Ionisation energy and effective electron mass of sheets that contain tin

In this section we compare 10 sheets that contain tin. With rev-vdW-DF2 in VASP, we calculate their ionisation energy and effective electron mass, which the table lists.

```
crystal	form	ionisation energy (eV)	electron mass (mₑ)
SnSe	2 layers	4.54	0.14
SnPbO2	single layer	4.85	0.53
PtSnSe4	3 layers	5.52	0.43
GeSn3O4	single layer	5.58	0.45
NbSn2BiO6	single layer	5.70	5.12
V2Sn3O8	single layer	5.79	1.40
SnPS3	single layer	5.97	0.77
SnSe2	4 layers	6.07	0.32
SnS2	5 layers	6.76	0.39
SnO2	2 layers	8.50	0.30
```

For this set of crystals, knowing the ionisation energy tells us little about the effective electron mass. Of all the crystals here, SnO2 shows the highest ionisation energy, at 8.50 eV, while SnSe shows the lowest ionisation energy, at 4.54 eV.